Band gap and electron affinity of single layers from calculation

Calculations with VASP at the SCAN level yielded the band gap and electron affinity reported below for 15 single layers. The crystal structures used in these calculations had previously been relaxed at the PBEsol level.

\begin{tabular}{lrr}
\hline
crystal & band gap (eV) & electron affinity (eV) \\
\hline
AlBP2 & 1.928 & 3.5 \\
SiGe5P6 & 2.035 & 3.9 \\
W2MoO6 & 1.296 & 5.4 \\
PbI2 & 2.844 & 3.7 \\
GaIn5Te6 & 1.802 & 3.8 \\
W2MoSe6 & 1.706 & 3.6 \\
CdI2 & 2.880 & 3.7 \\
Bi3SbTe3Se3 & 0.591 & 4.8 \\
SnI2 & 2.295 & 3.7 \\
W2MoTe6 & 1.265 & 3.6 \\
WMoS4 & 1.914 & 4.1 \\
SnS & 1.603 & 3.0 \\
W2MoS6 & 1.951 & 4.0 \\
WMoSe4 & 1.664 & 3.7 \\
BiSbSe3 & 0.763 & 4.9 \\
\hline
\end{tabular}

Of all entries, CdI2 shows the largest band gap, 2.880 eV, and Bi3SbTe3Se3 the smallest, 0.591 eV. Comparing the band gap with the electron affinity, we find no clear trend in this table. For the 3 crystals that contain iodine, the mean band gap amounts to 2.673 eV, whereas the other crystals have a mean of 1.543 eV.